Data for point defects in crystals that contain silicon: maximum gap near the Fermi level and change in volume per atom

Listed here are the maximum gap near the Fermi level and change in volume per atom of 15 point defects in crystals that contain silicon, each value calculated with r2SCAN in VASP.

| crystal | crystal structure | defect | max. gap near the Fermi level (eV) | change in volume (%) |
|---|---|---|---|---|
| SiGe5 | P3m1 | B-doped, cell of 36 atoms | 0.247 | −2.3 |
| Si7Ge | P-42m | Ga-doped, +2.4% biaxial strain in the (001) plane, cell of 32 atoms | 0.298 | 0.1 |
| SiGe2Sn | P-4m2 | 12.5% Ga | 0.299 | −1.5 |
| Si7Sn | P-4m2 | 7.14% Ga | 0.482 | 0.8 |
| SiGe | R3m | 4.76% P | 0.563 | −0.7 |
| Si | diamond | Re-doped, cell of 32 atoms | 0.577 | 0.3 |
| CdSiP2 | I-42d | 25% Ga | 0.930 | −2.3 |
| ZrHfSi2O8 | P-4m2 | 12.5% N | 1.059 | 1.3 |
| ZnSiAs2 | I-42d | 25% Ga | 1.351 | 1.1 |
| ZrSiGeSnO8 | Pm | 6.25% N | 1.750 | 1.0 |
| SiS2 | I-42d | Au-doped, cell of 24 atoms | 2.376 | 2.5 |
| LaScSi2O7 | C2 | 14.3% N | 2.472 | 2.8 |
| Si5SnC6 | P31m | N-doped, cell of 36 atoms | 2.897 | −0.2 |
| Mg2SiGeN4 | Pc | 6.25% S | 3.646 | 5.8 |
| SiO2 | I-42d | 25% Li | 4.079 | 27.4 |

I find that a larger change in volume per atom usually goes with a larger maximum gap near the Fermi level here. One deviation concerns ZrHfSi2O8 with 12.5% N and N-doped Si5SnC6: with 1.3 % against −0.2 %, ZrHfSi2O8 with 12.5% N has the larger change in volume per atom, yet its maximum gap near the Fermi level, 1.059 eV, is smaller than the 2.897 eV of N-doped Si5SnC6. The maximum gap near the Fermi level ranges from 0.247 eV for B-doped SiGe5 to 4.079 eV for SiO2 with 25% Li.